The table lists the surface energy, density of states near the Fermi level and work function of 14 films with (001) faces, all calculated with LDA in VASP 6.6.1.

| crystal | crystal structure | film | surface energy (J/m²) | DOS within 0.2 eV of the Fermi level (states/eV per atom) | work function (eV) |
|---|---|---|---|---|---|
| VNi2(001) | Immm | 11.1 Å | 3.3 | 1.16 | 5.264 |
| Zr2Au(001) | I4/mmm | 17.1 Å | 2.5 | 1.02 | 4.199 |
| TiSi2(001) | Fddd | 8.4 Å | 2.2 | 0.72 | 3.959 |
| CoB(001) | Pnma | 7.7 Å | 3.8 | 0.71 | 5.395 |
| Ni3Sn4(001) | C2/m | 5.0 Å | 1.1 | 0.69 | 4.627 |
| VO2(001) | rutile | 6.8 Å | 1.7 | 0.66 | 4.736 |
| TiN(001) | rock salt | 8.4 Å | 1.7 | 0.52 | 3.111 |
| Al5Ag(001) | P2/m | 6.9 Å | 0.9 | 0.51 | 4.228 |
| Al5Co2(001) | C2/m | 17.8 Å | 1.6 | 0.48 | 4.270 |
| PtGe(001) | Pnma | 6.0 Å | 1.4 | 0.43 | 4.883 |
| PdSe2(001) | Pa-3 | 9.2 Å | 0.5 | 0.41 | 4.994 |
| Al(001) | fcc | 18.1 Å | 1.1 | 0.39 | 4.307 |
| InAu3(001) | Pmmn | 10.2 Å | 0.9 | 0.35 | 4.976 |
| Ag3Au(001) | C2/m | 4.9 Å | 1.3 | 0.31 | 5.156 |

In general, the density of states near the Fermi level is higher where the surface energy is higher, though not in every case. Al5Co2(001) and Ni3Sn4(001) go against the tendency. With 1.6 J/m² against 1.1 J/m², the surface energy of Al5Co2(001) is higher, while its density of states near the Fermi level, 0.48 states/eV per atom, is lower than that of Ni3Sn4(001), 0.69 states/eV per atom. Of all entries, VNi2(001) shows the highest density of states near the Fermi level and Ag3Au(001) the lowest density of states near the Fermi level.